The table below lists the band gaps of 16 crystals that contain oxygen, calculated with PBEsol0 in VASP. The crystal structures were relaxed with LDA before these calculations. From the formula alone follows the mean atomic mass, so this column is not a calculated result.

| crystal | band gap (eV) | mean atomic mass (u) |
|---|---|---|
| K2O (antifluorite) | 4.2 | 31 |
| ZrGeO4 (P-4m2) | 3.4 | 38 |
| LaSc2BiO6 (P-3m1) | 3.1 | 53 |
| ZrTiO4 (P-4m2) | 4.7 | 34 |
| ZrHfO4 (P-4m2) | 6.6 | 56 |
| Li2HfMoO6 (R-3) | 4.2 | 38 |
| SiGeO4 (Pmn2_1) | 6.0 | 27 |
| LaLuSc2O6 (P-3m1) | 5.6 | 50 |
| SrTi2PbO6 (Fm-3m) | 3.8 | 49 |
| Li2MoSnO6 (R-3) | 4.5 | 32 |
| Li2TiMoO6 (R-3) | 3.7 | 25 |
| GeSnO4 (Pmn2_1) | 3.8 | 43 |
| LaYSc2O6 (P-3m1) | 5.7 | 41 |
| MgZnO2 (P-4m2) | 4.4 | 30 |
| SrHf2PbO6 (Fm-3m) | 5.2 | 75 |
| SrZr2PbO6 (Fm-3m) | 5.1 | 57 |

No clear connection between band gap and mean atomic mass appears in these data. A mean band gap of 5.3 eV holds for the 3 crystals that contain hafnium, against 4.5 eV for all others.